This table lists maximum shift of a host atom and defect formation energy for 6 carbon interstitials in crystals that contain ruthenium, all calculated with PET-OMat-S in UPET 0.3.1.

```
crystal,crystal structure,defect,max. shift of a host atom (Å),defect formation energy (eV)
RuReB4,P-6m2,"C interstitial, cell of 25 atoms",0.873,5.3
CuAgRu,I4mm,"C interstitial, cell of 28 atoms",0.251,3.5
Al6CoNi3Ru2,Cmmm,"C interstitial, cell of 37 atoms",0.339,2.6
TiNbAl2Ru4,R-3m,"C interstitial, cell of 33 atoms",0.411,1.4
Sc3AuRu2,P4/mmm,"C interstitial, cell of 25 atoms",0.198,0.5
Ru,fcc,"C interstitial, cell of 28 atoms",0.103,0.4
```

There's a general trend here: the larger the maximum shift of a host atom, the higher the defect formation energy, more or less. One exception is the C interstitial in TiNbAl2Ru4 against the C interstitial in CuAgRu: the C interstitial in TiNbAl2Ru4 has the larger maximum shift of a host atom (0.411 Å versus 0.251 Å), but its defect formation energy is lower, 1.4 eV versus 3.5 eV. We treat the defects as neutral, with energies for atoms exchanged with the pure elements.